## Band gaps of crystals that contain zirconium

Below are band gaps of 6 crystals that contain zirconium. They come from HSE06@PBE calculations run in GPAW 26.7.0. Before these calculations, the structures had been relaxed with r2SCAN. The mean atomic mass is not a result of the calculations. It follows from the formula.

```
crystal       structure  mean atomic mass (u)  band gap (eV)
BaZr2PbO6        P4/mmm                 62.30          4.732
ZrHf3O8            P2/m                 62.89          5.707
NaLaZr2O6         I-42m                 44.03          5.728
Zr3Hf3Si2O16       F222                 46.72          5.876
Zr3HfO8           P-4m2                 48.35          6.185
RbKZrF6           P-3m1                 36.64          9.447
```

The band gap ranges from 4.732 eV for BaZr2PbO6 to 9.447 eV for RbKZrF6. Where the band gap is larger, the mean atomic mass is usually lower.

The tendency does not hold for Zr3HfO8 and NaLaZr2O6. Zr3HfO8 has a larger band gap (6.185 eV vs. 5.728 eV). Its mean atomic mass is nonetheless higher (48.35 u vs. 44.03 u). With a band gap of 5.707 eV, ZrHf3O8 nearly matches NaLaZr2O6 at 5.728 eV. The mean atomic mass is 62.89 u for ZrHf3O8 but 44.03 u for NaLaZr2O6.